## Crystals that contain zinc and their minimum direct gaps

Calculated values of minimum direct gaps are reported here for 18 crystals that contain zinc. They were obtained with VASP at the rSCAN level. The crystal structures had previously been relaxed with PBE. The mean atomic mass is fixed by the chemical formula and is therefore not a result of the calculations.

| crystal | structure | minimum direct gap (eV) | mean atomic mass (u) |
|---|---|---|---|
| MgZn5S6 | Cm | 2.74 | 45 |
| ZnSiN2 | P2_1/c | 3.61 | 30 |
| Mg4Zn3O7 | R-3m | 3.28 | 29 |
| ZnCdSe2 | Pmc2_1 | 1.21 | 84 |
| Zn3PbTeSe2S | Pm | 1.67 | 90 |
| ZnPb2S3 | P-3m1 | 0.87 | 96 |
| ZnPbSe2 | P3m1 | 1.61 | 108 |
| Mg4Zn3O7 | R3m | 2.82 | 29 |
| Zn5Se2S3 | R3m | 1.92 | 58 |
| ZnCdTe2 | Pmc2_1 | 1.23 | 108 |
| MgZnO2 | R-3m | 3.41 | 30 |
| MgZn4O5 | R3m | 1.39 | 37 |
| ZnBeO2 | P3m1 | 2.68 | 27 |
| ZnS | P3m1 | 2.55 | 49 |
| MgZnO2 | P3m1 | 2.04 | 30 |
| MgZn2O3 | P6_3mc | 1.79 | 34 |
| ZnSiN2 | Pna2_1 | 3.97 | 30 |
| MgZn3Cd2O6 | C222 | 0.94 | 45 |

On the whole, the mean atomic mass tends to be lower where the minimum direct gap is larger. A comparison of ZnSiN2 (P2_1/c) and ZnBeO2 runs against this tendency. ZnSiN2 (P2_1/c) has the larger minimum direct gap of the two (3.61 eV against 2.68 eV), while its mean atomic mass (30 u) is higher than that of ZnBeO2 (27 u). Across the table, the minimum direct gap is largest for ZnSiN2 (Pna2_1) (3.97 eV) and smallest for ZnPb2S3 (0.87 eV).